## Films with (110) faces: electron affinity, mean nearest-neighbour distance and surface energy

Here are 19 films with (110) faces together with their electron affinity, mean nearest-neighbour distance and surface energy. These values are calculated, not measured: the method is LDA, and the program is CP2K.

```
crystal,crystal structure,film,electron affinity (eV),mean nearest-neighbour distance (Å),surface energy (J/m²)
Na2Se(110),antifluorite,14.5 Å,2.941,2.85,0.46
PbS(110),rock salt,12.5 Å,3.812,2.71,0.50
AlSb(110),zinc blende,8.8 Å,4.247,2.63,0.72
PbSnS2(110),P4/mmm,5.9 Å,3.254,2.56,0.21
InAgSe2(110),I-42d,4.3 Å,4.195,2.52,0.39
CdGeAs2(110),I-42d,8.4 Å,4.439,2.44,0.67
GaAgSe2(110),I-42d,8.4 Å,4.358,2.41,0.44
AlAgSe2(110),I-42d,10.4 Å,4.178,2.40,0.48
LaSO(110),Cmce,10.9 Å,1.906,2.21,1.20
InN(110),zinc blende,3.6 Å,4.660,2.04,1.39
BAs(110),zinc blende,8.5 Å,4.896,2.01,1.89
ZrO2(110),I4_1/amd,7.1 Å,2.971,1.98,1.91
MgO(110),zinc blende,9.6 Å,2.898,1.93,1.67
BP(110),zinc blende,9.6 Å,5.320,1.91,2.41
GaN(110),zinc blende,11.3 Å,4.482,1.90,2.15
AlN(110),zinc blende,6.2 Å,3.265,1.80,2.60
ScAsO4(110),I4_1/amd,4.8 Å,4.745,1.76,1.06
Mn2As2O7(110),C2/m,10.4 Å,4.461,1.76,0.62
YPO4(110),I4_1/amd,12.2 Å,2.864,1.66,1.21
```

The electron affinity and the mean nearest-neighbour distance do not seem to follow each other here in any clear way.